Calculated maximum gap near the Fermi level and distance to the site's neighbours of indium-doped crystals

The unnamed code was used with PBE to calculate the maximum gap near the Fermi level and distance to the site's neighbours of the 10 indium-doped crystals tabulated below.

```
crystal     crystal structure                                                               defect  max. gap near the Fermi level (eV)  mean distance to neighbours (Å)
CdBr2                       –                                    In-doped, sheet, cell of 36 atoms                                1.94                            2.945
ZrNiF6                  Fm-3m                                           In-doped, cell of 32 atoms                                1.23                            2.096
MgZn4O5                   R3m                                           In-doped, cell of 30 atoms                                0.56                            2.124
CdSO4                  Pmn2_1                                           In-doped, cell of 24 atoms                                1.74                            2.458
MgCdSn2O6                  R3                                           In-doped, cell of 40 atoms                                1.58                            2.199
MgZnO2                   Cmmm  In-doped, +1.6% biaxial strain in the (001) plane, cell of 32 atoms                                1.67                            2.123
SiGe                       P1                                           In-doped, cell of 48 atoms                                0.29                            2.576
MgZnSn4O10               Amm2                                           In-doped, cell of 48 atoms                                1.20                            2.189
Ga2HgS4                   I-4                                           In-doped, cell of 35 atoms                                1.43                            2.584
AlGa5N6                    Cm                                           In-doped, cell of 48 atoms                                1.87                            2.124
```

The largest distance to the site's neighbours in the table belongs to In-doped CdBr2 (2.945 Å), and the smallest to In-doped ZrNiF6 (2.096 Å). Sorting by distance to the site's neighbours does not bring the values of maximum gap near the Fermi level into any recognisable order. In-doped ZrNiF6 and In-doped MgZn4O5 have nearly the same distance to the site's neighbours (2.096 Å and 2.124 Å) but clearly different values of maximum gap near the Fermi level (1.23 eV and 0.56 eV).